# Crystals that contain manganese: maximum atomic spin moments

The maximum atomic spin moments below are computed values. We got them with PBEsol in FLEUR, for 18 crystals that contain manganese. One thing to know: the crystal structures came from an earlier relaxation with PBE. Everything is calculated except the mean atomic mass. That one you read off the formula.

| crystal | mean atomic mass (u) | max. spin moment of an atom (μB) |
|---|---|---|
| Mn3CoSi4 (R3) | 42 | 0.5 |
| Mn3FeSi4 (R3) | 42 | 0.8 |
| CsMn2P2 (I4/mmm) | 61 | 1.8 |
| Mn5NiGeSn (Amm2) | 66 | 2.0 |
| Mn3GaFe3Ge (P4mm) | 59 | 2.2 |
| MnCoSb2As2 (Pm) | 85 | 2.2 |
| Mn2AlGa (Pmmm) | 52 | 2.4 |
| MnFeNiPt (Pmmm) | 91 | 3.3 |
| MnZn (CsCl type) | 60 | 3.3 |
| BaMn2O3 (Cmmm) | 49 | 3.4 |
| Mn7FeNi8 (Fmmm) | 57 | 3.5 |
| MnPt4 (I4/mmm) | 167 | 3.5 |
| MnAuSb (I-4m2) | 125 | 4.1 |
| Mn2CdTe3 (P-6m2) | 101 | 4.2 |
| MnCdSe2 (R3m) | 81 | 4.3 |
| MnSnO3 (R3c) | 44 | 4.3 |
| MgMn2Te3 (P-3m1) | 86 | 4.3 |
| RbMnF3 (cubic perovskite) | 39 | 4.4 |

For the maximum atomic spin moment, the two ends are RbMnF3 at 4.4 μB and Mn3CoSi4 at 0.5 μB. Compare the mean atomic mass with the maximum atomic spin moment. There's no clear pattern in this table. Compare MnCoSb2As2 and MgMn2Te3. The mean atomic mass is almost the same, 85 u and 86 u. The maximum atomic spin moment isn't: 2.2 μB against 4.3 μB. A caveat. Not all of these crystals may be makeable. This kind of calculation does not say. Some are known only on paper.